For 15 point defects in crystals that contain nitrogen, I calculated the maximum shift of a host atom, defect formation energy and outward shift of the neighbours with LDA in Quantum ESPRESSO, and the results are in the table below.

```json
[
  {"crystal": "YScInN3", "crystal structure": "P3m1", "defect": "Sc-on-In antisite, cell of 24 atoms", "max. shift of a host atom (Å)": 0.057, "defect formation energy (eV)": -4.312, "mean outward shift of neighbours (Å)": -0.05},
  {"crystal": "HfTiN2", "crystal structure": "P4/mmm", "defect": "Ti-on-Hf antisite, cell of 32 atoms", "max. shift of a host atom (Å)": 0.043, "defect formation energy (eV)": -0.017, "mean outward shift of neighbours (Å)": -0.03},
  {"crystal": "ScAlN2", "crystal structure": "P-6m2", "defect": "N vacancy (next to 2 Al and 3 Sc), cell of 47 atoms", "max. shift of a host atom (Å)": 0.167, "defect formation energy (eV)": 4.137, "mean outward shift of neighbours (Å)": -0.02},
  {"crystal": "Ti4CN3", "crystal structure": "Pmmm", "defect": "C-on-N antisite (site 1 of 2), cell of 32 atoms", "max. shift of a host atom (Å)": 0.020, "defect formation energy (eV)": 2.417, "mean outward shift of neighbours (Å)": -0.01},
  {"crystal": "Ti2CN", "crystal structure": "R-3m", "defect": "C-on-N antisite, cell of 28 atoms", "max. shift of a host atom (Å)": 0.009, "defect formation energy (eV)": 2.503, "mean outward shift of neighbours (Å)": 0.00},
  {"crystal": "TaMoN2", "crystal structure": "P-3m1", "defect": "Ta-on-Mo antisite, cell of 36 atoms", "max. shift of a host atom (Å)": 0.033, "defect formation energy (eV)": -1.223, "mean outward shift of neighbours (Å)": 0.00},
  {"crystal": "TiN", "crystal structure": "I4/mmm", "defect": "Ti vacancy, −4.5% biaxial strain in the (001) plane, cell of 31 atoms", "max. shift of a host atom (Å)": 0.069, "defect formation energy (eV)": -0.698, "mean outward shift of neighbours (Å)": 0.01},
  {"crystal": "Ti3WN4", "crystal structure": "P-3m1", "defect": "N vacancy (next to 6 Ti), cell of 31 atoms", "max. shift of a host atom (Å)": 0.046, "defect formation energy (eV)": 4.360, "mean outward shift of neighbours (Å)": 0.04},
  {"crystal": "Ga3AlN4", "crystal structure": "Cmm2", "defect": "Ga-on-Al antisite, +1% biaxial strain in the (110) plane, cell of 32 atoms", "max. shift of a host atom (Å)": 0.046, "defect formation energy (eV)": 1.806, "mean outward shift of neighbours (Å)": 0.05},
  {"crystal": "Hf2CN", "crystal structure": "P-3m1", "defect": "C vacancy, cell of 35 atoms", "max. shift of a host atom (Å)": 0.126, "defect formation energy (eV)": 0.889, "mean outward shift of neighbours (Å)": 0.09},
  {"crystal": "SrZrN2", "crystal structure": "R-3m", "defect": "Sr vacancy, cell of 27 atoms", "max. shift of a host atom (Å)": 0.107, "defect formation energy (eV)": 4.802, "mean outward shift of neighbours (Å)": 0.10},
  {"crystal": "GaIn2N3", "crystal structure": "C2/m", "defect": "Ga vacancy, +2.25% biaxial strain in the (10-10) plane, cell of 23 atoms", "max. shift of a host atom (Å)": 0.211, "defect formation energy (eV)": 5.095, "mean outward shift of neighbours (Å)": 0.16},
  {"crystal": "Ga4P3N", "crystal structure": "Amm2", "defect": "N vacancy, cell of 31 atoms", "max. shift of a host atom (Å)": 0.370, "defect formation energy (eV)": 2.280, "mean outward shift of neighbours (Å)": 0.17},
  {"crystal": "GaAl3N4", "crystal structure": "P3m1", "defect": "Al vacancy (site 1 of 3), cell of 31 atoms", "max. shift of a host atom (Å)": 0.224, "defect formation energy (eV)": 9.939, "mean outward shift of neighbours (Å)": 0.21},
  {"crystal": "ZrSi5N8", "crystal structure": "I-4", "defect": "Si vacancy (site 2 of 2), cell of 27 atoms", "max. shift of a host atom (Å)": 1.091, "defect formation energy (eV)": 8.432, "mean outward shift of neighbours (Å)": 0.64}
]
```

There is a tendency for a larger outward shift of the neighbours to come with a larger maximum shift of a host atom. Compare the Ga-on-Al antisite in Ga3AlN4 with the N vacancy in ScAlN2. The outward shift of the neighbours of the Ga-on-Al antisite in Ga3AlN4 is larger (0.05 Å against -0.02 Å), and still its maximum shift of a host atom of 0.046 Å is smaller than that of the N vacancy in ScAlN2, which is 0.167 Å. The largest maximum shift of a host atom belongs to the Si vacancy in ZrSi5N8 (1.091 Å), while the C-on-N antisite in Ti2CN has the smallest (0.009 Å).

All defects here are neutral. Their energies refer to atoms exchanged with the pure elements.